The transverse speed of sound, Young's modulus and formation energy of crystals that contain selenium

Using SevenNet 0.13.0 and SevenNet-l3i5, we calculated the transverse speed of sound, Young's modulus and formation energy for 10 crystals that contain selenium, and the table shows the results.

```
crystal	transverse speed of sound (km/s)	Young's modulus (GPa)	formation energy (eV/atom)
Sc2GeTe2Se2 (R-3m)	1.2	17.83	-0.616
Cd5Te2SeS2 (R3m)	1.6	36.75	-0.541
Cu2GeSe3 (Cm)	1.7	41.78	-0.205
ScAlGaInSe6 (R3)	1.8	47.71	-0.791
Cu2HgSiTeSeS2 (Cm)	1.8	49.44	-0.276
Sn5SeS4 (C2/m)	2.0	58.18	-0.412
Pb2SeS (P4/mmm)	1.7	59.20	-0.546
GaCuSeS (Cc)	2.3	68.06	-0.533
Mg2TeSe (P4/mmm)	2.6	76.01	-0.961
La2SeSO2 (Cmc2_1)	2.4	88.48	-2.641
```

Look down the table and a trend appears: crystals whose Young's modulus is higher usually have a transverse speed of sound that is higher. Pb2SeS and ScAlGaInSe6 go against this trend. Pb2SeS has the higher Young's modulus (59.20 GPa against 47.71 GPa), yet its transverse speed of sound is lower, at 1.7 km/s against 1.8 km/s.